# Computed densities of crystals that contain germanium

For 15 crystals that contain germanium the densities were computed with r2SCAN, using VASP 6.6.1, and the results are listed below. The mean atomic mass is listed for reference. It is fixed by the formula rather than computed.

```json
[
  {"crystal": "GeO2", "structure": "I4/mmm", "mean atomic mass (u)": 35, "density (g/cm³)": 2.72},
  {"crystal": "SiGeSn2O8", "structure": "C2", "mean atomic mass (u)": 39, "density (g/cm³)": 4.08},
  {"crystal": "CaBe2Ge2", "structure": "P4/nmm", "mean atomic mass (u)": 41, "density (g/cm³)": 4.26},
  {"crystal": "AlCo4Si3Ge4", "structure": "I-42m", "mean atomic mass (u)": 53, "density (g/cm³)": 6.44},
  {"crystal": "CoNiSiGe", "structure": "Pm", "mean atomic mass (u)": 55, "density (g/cm³)": 7.33},
  {"crystal": "Ba2CdGeO5", "structure": "Pmm2", "mean atomic mass (u)": 60, "density (g/cm³)": 5.90},
  {"crystal": "GeSn2P4", "structure": "P2_1/m", "mean atomic mass (u)": 62, "density (g/cm³)": 3.76},
  {"crystal": "FeCoRuGe", "structure": "F-43m", "mean atomic mass (u)": 72, "density (g/cm³)": 9.55},
  {"crystal": "TaWSi3Ge", "structure": "Cm", "mean atomic mass (u)": 87, "density (g/cm³)": 10.06},
  {"crystal": "ZrHfSiGe", "structure": "Pmmm", "mean atomic mass (u)": 93, "density (g/cm³)": 8.32},
  {"crystal": "SiGe2Pb", "structure": "I-42d", "mean atomic mass (u)": 95, "density (g/cm³)": 6.12},
  {"crystal": "CaAuGe", "structure": "P-62m", "mean atomic mass (u)": 103, "density (g/cm³)": 8.20},
  {"crystal": "HfPdGe2", "structure": "I4/mcm", "mean atomic mass (u)": 108, "density (g/cm³)": 10.69},
  {"crystal": "GeSnTe2", "structure": "C2/m", "mean atomic mass (u)": 112, "density (g/cm³)": 6.25},
  {"crystal": "Pd4PtGe", "structure": "P-6m2", "mean atomic mass (u)": 116, "density (g/cm³)": 12.65}
]
```

The density and the mean atomic mass broadly move together here. A higher density usually means a higher mean atomic mass, though not in every case. FeCoRuGe goes against this. Its density is higher than that of GeSnTe2 (9.55 g/cm³ against 6.25 g/cm³), yet its mean atomic mass is lower (72 u against 112 u). The volume per atom explains why GeSnTe2 is less dense than FeCoRuGe despite its heavier atoms. In GeSnTe2 it is 29.65 Å³, in FeCoRuGe it is 12.53 Å³, and density is mean atomic mass divided by that volume.